**Survey of bulk modulus and elastic constant C13 across crystals of space group P-6m2 that contain carbon**

The table below gives the bulk modulus and elastic constant C13 of 8 crystals of space group P-6m2 that contain carbon, calculated with PBEsol in GPAW 26.7.0. The mean atomic mass listed here requires no calculation beyond averaging the atomic masses in the formula.

\begin{tabular}{lrrr}
\hline
crystal & bulk modulus (GPa) & C13 (GPa) & mean atomic mass (u) \\
\hline
W2MoC3 & 396.97 & 186 & 83 \\
TaW2C3 & 372.67 & 172 & 97 \\
TaMoC2 & 337.42 & 165 & 75 \\
Ti4AlCdC2 & 137.07 & 59 & 44 \\
Ga3InC3 & 129.64 & 59 & 51 \\
KAgMo2C2 & 111.99 & 68 & 60 \\
Ge3C & 89.37 & 42 & 57 \\
Ca2Y2As2C & 61.96 & 31 & 60 \\
\hline
\end{tabular}

There is a general tendency for the bulk modulus to be higher where the elastic constant C13 is higher, although the pattern is not strict. KAgMo2C2 and Ti4AlCdC2 illustrate an exception: the elastic constant C13 of KAgMo2C2 (68 GPa) is higher than that of Ti4AlCdC2 (59 GPa), but the bulk modulus of KAgMo2C2 (111.99 GPa) is lower than that of Ti4AlCdC2 (137.07 GPa). A mean bulk modulus of 282.13 GPa is found for the 3 crystals that contain molybdenum, and one of 158.14 GPa for those that do not. The bulk modulus ranges from 61.96 GPa for Ca2Y2As2C up to 396.97 GPa for W2MoC3.